# Band gap and effective hole mass in a set of crystals that contain tin

Below are the band gap and effective hole mass of 10 crystals that contain tin. We calculated them with TASK, using GPAW. The structures were relaxed beforehand with HSE06.

\begin{tabular}{lrrr}
\hline
crystal & structure & band gap (eV) & hole mass (mₑ) \\
\hline
SnSe2 & I-42d & 2.5 & 0.726 \\
Ca2SnO4 & I4/mmm & 4.9 & 1.303 \\
SnS2 & I-42d & 3.2 & 0.917 \\
CdCu2SnS4 & I-42m & 0.8 & 0.417 \\
SnO2 & rutile & 2.8 & 1.545 \\
HfCd2Cu4SnS8 & Amm2 & 1.2 & 0.676 \\
SnPb5Te6 & C2/m & 1.3 & 0.127 \\
ZnSnPbSe3 & P3m1 & 1.5 & 0.646 \\
ZrSnPb2O6 & Pmm2 & 4.1 & 1.089 \\
ZrSiGeSnO8 & I-4m2 & 4.7 & 2.597 \\
\hline
\end{tabular}

Of all the crystals here, ZrSiGeSnO8 has the largest effective hole mass: 2.597 mₑ. At the other end sits SnPb5Te6, with 0.127 mₑ. Crystals with a larger effective hole mass tend to have a larger band gap as well. The rule is not strict.

Compare SnO2 and ZrSnPb2O6. SnO2 has the larger effective hole mass, 1.545 mₑ against 1.089 mₑ. But its band gap, 2.8 eV, is smaller than the 4.1 eV of ZrSnPb2O6. The mean effective hole mass is 1.633 mₑ for the 4 crystals that contain oxygen, and 0.585 mₑ for the rest.